Calculated maximum shift of a host atom and outward shift of the neighbours for sodium vacancies

We calculated maximum shift of a host atom and outward shift of the neighbours for 10 sodium vacancies with MACE-MPA-0+D3(BJ), using MACE, and put the results in the table below.

| crystal | crystal structure | defect | max. shift of a host atom (Å) | mean outward shift of neighbours (Å) |
|---|---|---|---|---|
| Na3BN2 | P2_1/c | Na vacancy (4-fold site), cell of 23 atoms | 0.43 | 0.12 |
| NaPF6 | R-3 | Na vacancy, cell of 31 atoms | 0.14 | −0.04 |
| Na3BrCl2 | I4/mmm | Na vacancy (next to 4 Br and 2 Cl), cell of 29 atoms | 0.13 | 0.05 |
| Na2O | antifluorite | Na vacancy, cell of 47 atoms | 0.24 | 0.17 |
| Na2CdCl4 | Pbam | Na vacancy, cell of 27 atoms | 0.28 | 0.10 |
| NaCoO2 | R-3m | Na vacancy, cell of 27 atoms | 0.10 | 0.03 |
| NaCdSb | Pnma | Na vacancy, cell of 23 atoms | 0.13 | −0.03 |
| Na5ReO6 | C2/m | Na vacancy (site 2 of 3), cell of 35 atoms | 0.17 | 0.06 |
| NaBiTeSe | R3m | Na vacancy, cell of 27 atoms | 0.07 | 0.00 |
| Na4SiGeO6 | Cm | Na vacancy (site 2 of 4), cell of 23 atoms | 0.27 | 0.17 |

Roughly speaking, crystals with a larger outward shift of the neighbours tend to have a larger maximum shift of a host atom too. The Na vacancy in NaCoO2 and the Na vacancy in NaPF6 don't follow the trend. The outward shift of the neighbours of the Na vacancy in NaCoO2 is 0.03 Å, that of the Na vacancy in NaPF6 −0.04 Å, yet the Na vacancy in NaCoO2 has the smaller maximum shift of a host atom: 0.10 Å against 0.14 Å. The 4 crystals that contain oxygen have a mean outward shift of the neighbours of 0.11 Å, the rest 0.03 Å.